For 18 crystals of space group R3m, the Fermi velocities given in the table were obtained from r2SCAN+rVV10 calculations performed with VASP 6.6.1. Structural relaxation preceded these calculations and was done with rev-vdW-DF2. The mean atomic mass requires no calculation, as it is fixed by the chemical formula.

| crystal | mean Fermi velocity (×10⁵ m/s) | mean atomic mass (u) |
|---|---|---|
| RuSnN2 | 2.666 | 61.95 |
| SiPbAsP | 10.464 | 85.30 |
| GaBSbP | 9.406 | 58.32 |
| SiSnAsP | 10.722 | 63.17 |
| RuPbN2 | 2.467 | 84.07 |
| LiGaTe2 | 6.111 | 82.97 |
| GaAgTe2 | 6.506 | 108.20 |
| CaRuN2 | 3.221 | 42.29 |
| SiSnPbC | 8.579 | 91.50 |
| PdPtTeS | 5.756 | 115.29 |
| CrCuIN | 2.860 | 64.11 |
| NiPtTeS | 4.757 | 103.36 |
| GaBSbN | 11.109 | 54.08 |
| BePbTeS | 12.090 | 93.97 |
| AlInBrN | 5.962 | 58.93 |
| Mn2SbBr | 3.829 | 77.89 |
| ReTe2 | 2.927 | 147.14 |
| Co2NF | 3.128 | 37.72 |

Within this table, the Fermi velocity and the mean atomic mass show no clear relation to each other. Averaged over the 3 crystals that contain phosphorus, the Fermi velocity is 10.197 ×10⁵ m/s, compared with 5.465 ×10⁵ m/s for the others.